We calculated the density, band gap and volume per atom of 9 crystals that contain oxygen with r2SCAN, using the unnamed plane-wave code, and the results are collected in the table.

```
crystal	structure	density (g/cm³)	band gap (eV)	volume per atom (Å³)
SnO2	P2_1/c	6.9	1.8	12.1
TiO2	I4/m	3.7	2.1	11.9
Ti3SiO8	Pmm2	3.8	3.3	10.8
TiO	WC type	5.5	0.0	9.6
SnO2	P4_2/nmc	7.3	1.7	11.4
SrTiO3	I4/mcm	5.1	2.3	11.9
CaO	CsCl type	3.8	3.3	12.2
TiO2	rutile	4.2	2.2	10.4
CuO2	fluorite	5.7	0.0	9.3
```

If we compare the band gap with the density, the one generally rises as the other falls, though not in every case. The tendency does not always hold. For SnO2 (P2_1/c) the band gap is 1.8 eV, for TiO it is 0.0 eV. The density of SnO2 (P2_1/c) is 6.9 g/cm³, which is higher than the 5.5 g/cm³ of TiO.